This table gives the product of resistivity and mean free path, density of states near the Fermi level, mean nearest-neighbour distance and Drude plasma energy of 6 crystals that contain nickel as calculated with PBE in VASP 6.6.1.

```
crystal,resistivity × mean free path (×10⁻¹⁶ Ω m²),DOS within 0.2 eV of the Fermi level (states/eV per atom),mean nearest-neighbour distance (Å),Drude plasma energy (eV)
TlNi2S2 (I4/mmm),11.6,0.958,2.473,3.8
CoNi2Cu2 (I4/mmm),7.3,1.331,2.480,5.4
Ni3Pt (P-6m2),5.3,2.061,2.509,6.0
Al3NiPtRu (P4mm),13.2,0.294,2.565,5.2
NiRhRu (P3m1),4.8,1.503,2.594,6.9
MgInNi2 (Heusler),7.7,0.611,2.681,6.5
```

The mean nearest-neighbour distance spans from 2.473 Å for TlNi2S2 to 2.681 Å for MgInNi2. As a rule, where the Drude plasma energy is higher, the mean nearest-neighbour distance is larger too. Compare CoNi2Cu2 with Al3NiPtRu: although CoNi2Cu2 has the higher Drude plasma energy, 5.4 eV as opposed to 5.2 eV, its mean nearest-neighbour distance (2.480 Å) is smaller than that of Al3NiPtRu (2.565 Å).